**Crystals that contain sulfur: bulk modulus, elastic constant C13, elastic constant C33 and minimum direct gap**

The table below gives the bulk modulus, elastic constant C13, elastic constant C33 and minimum direct gap of 15 crystals that contain sulfur. I calculated all values with r2SCAN+rVV10 in VASP.

| crystal | bulk modulus (GPa) | C13 (GPa) | C33 (GPa) | minimum direct gap (eV) |
|---|---|---|---|---|
| Mg2SeS (P-4m2) | 56.7 | 49.76 | 69.2 | 3.4 |
| HfSeS (P3m1) | 37.2 | 8.68 | 36.6 | 1.9 |
| ZrS2 (P6_3mc) | 37.4 | 9.75 | 34.9 | 1.8 |
| PtSnS4 (P3m1) | 43.0 | 16.14 | 29.7 | 1.8 |
| MoS2 (P6_3/mmc) | 58.8 | 10.72 | 51.1 | 1.7 |
| MoSeS (P-3m1) | 51.3 | 14.43 | 38.8 | 1.6 |
| Hf3Se5S (P3m1) | 36.0 | 8.72 | 36.8 | 1.6 |
| ZrHfSeS3 (P3m1) | 37.9 | 8.95 | 37.5 | 1.6 |
| W3MoS8 (P-6m2) | 60.5 | 10.48 | 50.4 | 1.5 |
| PtSnSe2S2 (P3m1) | 41.3 | 19.48 | 27.7 | 1.5 |
| Cd2SeS (P-4m2) | 58.2 | 52.60 | 68.8 | 1.2 |
| LuHS (P4/nmm) | 101.4 | 62.33 | 141.9 | 0.7 |
| TiS2 (P6_3mc) | 42.4 | 10.29 | 42.3 | 0.6 |
| PbS2 (P6_3mc) | 34.4 | 18.39 | 29.2 | 0.5 |
| LaHS (P4/nmm) | 84.8 | 60.49 | 95.9 | 0.3 |

As a tendency, the elastic constant C33 and the bulk modulus rise together: the crystals whose elastic constant C33 is higher are mostly those whose bulk modulus is higher. Hf3Se5S does not fit this tendency: its elastic constant C33 is higher than that of PtSnSe2S2 (36.8 GPa against 27.7 GPa), yet its bulk modulus is lower (36.0 GPa against 41.3 GPa).

Taking the 3 crystals that contain hafnium as a group, I obtain a mean bulk modulus of 37.0 GPa, against 55.9 GPa for all other entries. The bulk modulus is highest for LuHS and lowest for PbS2, with values of 101.4 GPa and 34.4 GPa.